For 9 crystals of space group Pm that contain oxygen, we calculated the effective hole mass and effective electron mass with PBEsol in VASP, and the results are gathered in the table below.

\begin{tabular}{lrr}
\hline
crystal & hole mass (mₑ) & electron mass (mₑ) \\
\hline
CdPbTe2O6 & 0.7 & 1.47 \\
Zr2SnPb3O9 & 0.8 & 0.47 \\
HfSiGe2O8 & 1.5 & 0.40 \\
TaNbBi2O8 & 1.6 & 1.07 \\
MgGa2In2CdO8 & 1.9 & 0.20 \\
HfW2SnO10 & 2.1 & 0.91 \\
ZnCd2CuGe2O8 & 2.4 & 3.22 \\
ZrHf2GeO8 & 2.8 & 0.66 \\
Na6Mn2AsPC2O14 & 3.1 & 0.56 \\
\hline
\end{tabular}

The effective electron mass does not follow the effective hole mass in any clear way across this table. The mean effective electron mass is 1.63 mₑ among the 3 crystals that contain cadmium and 0.68 mₑ among the rest. The largest effective electron mass in the table belongs to ZnCd2CuGe2O8 (3.22 mₑ). The smallest effective electron mass belongs to MgGa2In2CdO8 (0.20 mₑ).